The table lists the ionisation energy and minimum direct gap of 11 films that contain oxygen, calculated with LDA in SIESTA 5.4.2. Before these calculations, the structures had been relaxed with another method, HSE06.

| crystal | crystal structure | film | ionisation energy (eV) | minimum direct gap (eV) |
|---|---|---|---|---|
| HfO2(101) | P4_2/nmc | 11.7 Å | 7.03 | 4.2 |
| CaAl2O4(010) | P2_1/m | 3.8 Å | 5.68 | 4.2 |
| BaMoO4(001) | I4_1/a | 6.3 Å | 6.73 | 4.0 |
| ScTaO4(110) | P2/c | 11.0 Å | 6.68 | 3.3 |
| ZrGeO4(101) | I4_1/a | 4.4 Å | 7.12 | 3.2 |
| SrO2(100) | Cmcm | 5.2 Å | 3.83 | 3.2 |
| CuScO2(11-20) | R-3m | 6.4 Å | 4.87 | 2.6 |
| SrCa4O5(010) | C2/m | 6.8 Å | 3.37 | 2.5 |
| ZnGeO3(10-11) | R-3 | 8.2 Å | 7.19 | 1.8 |
| TaNO(110) | P2_1/c | 3.5 Å | 5.90 | 1.8 |
| Ga2O3(010) | Pbcn | 5.0 Å | 6.76 | 1.3 |

For these crystals, the ionisation energy does not follow the minimum direct gap in any clear way. Looking at the ionisation energy column, the highest value belongs to ZnGeO3(10-11) (7.19 eV) and the lowest to SrCa4O5(010) (3.37 eV).